# Calculated change in volume per atom and distance to the site's neighbours of point defects in crystals that contain nitrogen

For 10 point defects in crystals that contain nitrogen, the table gives the change in volume per atom and distance to the site's neighbours as obtained from PBEsol calculations carried out with GPAW.

| crystal | crystal structure | defect | change in volume (%) | mean distance to neighbours (Å) |
|---|---|---|---|---|
| ZrN | NiAs type | 25% P | 11.3 | 2.5878 |
| Si3Ge3N8 | Pm | 12.5% Se | 7.0 | 2.5522 |
| Al2PN | R3m | S-doped, cell of 28 atoms | 4.4 | 2.4455 |
| WMoN2 | P3m1 | 25% Sb | 4.3 | 2.3302 |
| TiN | rock salt | S-doped, cell of 32 atoms | 3.7 | 2.3143 |
| ScIn3N4 | Pm-3m | Zr-doped, cell of 32 atoms | 1.5 | 2.2819 |
| TaNb5N6 | Pmm2 | O-doped, cell of 24 atoms | 0.1 | 2.2330 |
| MoN | Amm2 | 25% W, −3% biaxial strain in the (10-10) plane | 0.3 | 2.1261 |
| Si5GeN8 | Pm | Bi-doped, cell of 28 atoms | 4.8 | 2.1190 |
| AlWN2 | P3m1 | 25% Co | -0.9 | 1.8524 |

The change in volume per atom ranges from -0.9 % for AlWN2 with 25% Co to 11.3 % for ZrN with 25% P. If the crystals are compared in pairs, the one with the larger change in volume per atom mostly has the larger distance to the site's neighbours too. The trend does not hold for Bi-doped Si5GeN8 and S-doped TiN. With 4.8 %, Bi-doped Si5GeN8 has the larger change in volume per atom (against 3.7 % for S-doped TiN), but its distance to the site's neighbours is smaller: 2.1190 Å against 2.3143 Å.